## Results for sheets that contain tellurium: minimum direct gap and ionisation energy

Each of the 11 sheets that contain tellurium below was calculated with LDA in GPAW with local orbitals, and the table gives the resulting minimum direct gap and ionisation energy. Before these calculations, the structures had been relaxed with rev-vdW-DF2.

| crystal | form | minimum direct gap (eV) | ionisation energy (eV) |
|---|---|---|---|
| Sb2Te2Se | single layer | 0.9 | 5.2 |
| WMoTe2Se2 | 2 layers | 1.0 | 5.1 |
| MoTe2 | 3 layers | 1.0 | 5.0 |
| GeSnTeSe | 4 layers | 0.6 | 4.8 |
| Ge4TeSeS2 | single layer | 1.1 | 4.8 |
| GaTe | 3 layers | 0.8 | 4.7 |
| Pb2TeSe | single layer | 0.9 | 4.6 |
| Ge4TeSe3 | 2 layers | 0.7 | 4.5 |
| Ge2TeSe | single layer | 0.7 | 4.5 |
| Sn2TeSe | 2 layers | 0.6 | 4.4 |
| WTeSe | 4 layers | 1.3 | 4.3 |

In this table the ionisation energy and the minimum direct gap show no clear relation.